This entry collects electronic permittivity, density and minimum direct gap for 12 crystals of space group Cm. The values come from r2SCAN calculations carried out in the unnamed code. Some of the crystals here exist only on paper, and calculations of this sort cannot show which of them can be made.

```json
[
  {"crystal": "Sc2SiGeO7", "electronic relative permittivity": 3.4, "density (g/cm³)": 3.817, "minimum direct gap (eV)": 5.18},
  {"crystal": "Al2SiGeO7", "electronic relative permittivity": 3.0, "density (g/cm³)": 3.861, "minimum direct gap (eV)": 4.55},
  {"crystal": "Sc2TiSnO7", "electronic relative permittivity": 3.9, "density (g/cm³)": 4.045, "minimum direct gap (eV)": 4.79},
  {"crystal": "AlGaIn2P4", "electronic relative permittivity": 9.0, "density (g/cm³)": 4.079, "minimum direct gap (eV)": 1.66},
  {"crystal": "YAl2InO6", "electronic relative permittivity": 3.7, "density (g/cm³)": 5.204, "minimum direct gap (eV)": 3.45},
  {"crystal": "Sc3AlInN5", "electronic relative permittivity": 8.0, "density (g/cm³)": 5.214, "minimum direct gap (eV)": 1.81},
  {"crystal": "YSc4InN6", "electronic relative permittivity": 8.8, "density (g/cm³)": 5.324, "minimum direct gap (eV)": 1.33},
  {"crystal": "ZrHfSi2O8", "electronic relative permittivity": 3.6, "density (g/cm³)": 5.407, "minimum direct gap (eV)": 4.98},
  {"crystal": "YAlGa4N6", "electronic relative permittivity": 5.5, "density (g/cm³)": 5.454, "minimum direct gap (eV)": 2.72},
  {"crystal": "ScInO3", "electronic relative permittivity": 4.3, "density (g/cm³)": 5.478, "minimum direct gap (eV)": 3.16},
  {"crystal": "InAlN2", "electronic relative permittivity": 5.6, "density (g/cm³)": 5.500, "minimum direct gap (eV)": 1.62},
  {"crystal": "Y2ScInN4", "electronic relative permittivity": 8.2, "density (g/cm³)": 6.108, "minimum direct gap (eV)": 1.71}
]
```

The minimum direct gap and the electronic permittivity tend to move in opposite directions across the table. ZrHfSi2O8 does not follow this pattern: its electronic permittivity is higher than that of Al2SiGeO7 (3.6 against 3.0), yet its minimum direct gap is larger (4.98 eV against 4.55 eV).

The electronic permittivity is highest for AlGaIn2P4, at 9.0, and lowest for Al2SiGeO7, at 3.0. Averaged over the 6 crystals that contain oxygen, the electronic permittivity is 3.6, compared with 7.5 for the others.